**Calculated values: elastic constant C11, elastic constant C13 and transverse speed of sound of crystals of space group P3m1**

This table covers 7 crystals of space group P3m1. Their elastic constant C11, elastic constant C13 and transverse speed of sound were obtained from calculations with PET-MAD-S 1.6 in UPET 0.3.1.

| crystal | C11 (GPa) | C13 (GPa) | transverse speed of sound (km/s) |
|---|---|---|---|
| Ge8Sn4Te8SeS3 | 76.0 | 20.6 | 1.9 |
| GaIn5Sb6 | 74.4 | 23.5 | 1.9 |
| Si4GePb | 117.2 | 35.6 | 2.9 |
| InBAsP | 136.4 | 41.3 | 3.1 |
| MgSnN2 | 227.1 | 70.8 | 3.6 |
| Al3PN2 | 238.1 | 88.1 | 5.1 |
| Ta3MoC2 | 413.7 | 164.8 | 2.8 |

Ta3MoC2 shows the highest elastic constant C13 in the table (164.8 GPa), while Ge8Sn4Te8SeS3 shows the lowest elastic constant C13 (20.6 GPa). A higher elastic constant C11 tends to go with a higher elastic constant C13, although not in every case. One departure from the trend concerns Ge8Sn4Te8SeS3 and GaIn5Sb6. The elastic constant C11 is 76.0 GPa for Ge8Sn4Te8SeS3 and 74.4 GPa for GaIn5Sb6, while the elastic constant C13 is 20.6 GPa and 23.5 GPa respectively, so the elastic constant C13 of Ge8Sn4Te8SeS3 is lower.